# Computed band gaps of selected crystals of space group I-4m2 that contain phosphorus

The following entries cover 6 crystals of space group I-4m2 that contain phosphorus. Their band gaps are calculated values, obtained with HSE06 in PySCF 2.15.1. The crystal structures had previously been relaxed with PBEsol. The column of mean atomic mass is fixed by the formula of each crystal and is not a computed result.

| crystal | band gap (eV) | mean atomic mass (u) |
|---|---|---|
| In3SbP2 | 0.54 | 88.0 |
| In2BP3 | 0.94 | 55.6 |
| Al2InP2N | 1.12 | 40.8 |
| Al2InAsP2 | 2.22 | 50.9 |
| Al3AsP2 | 2.23 | 36.3 |
| Al2InP3 | 2.29 | 43.6 |

The band gap and the mean atomic mass broadly move in opposite directions: where the former is larger, the latter is usually lower. The tendency does not hold for Al2InAsP2 and Al2InP2N. With a band gap of 2.22 eV, Al2InAsP2 exceeds Al2InP2N (1.12 eV), while its mean atomic mass of 50.9 u is higher than the 40.8 u of Al2InP2N. No crystal in the table exceeds the band gap of Al2InP3, which is 2.29 eV, and none falls below that of In3SbP2, which is 0.54 eV.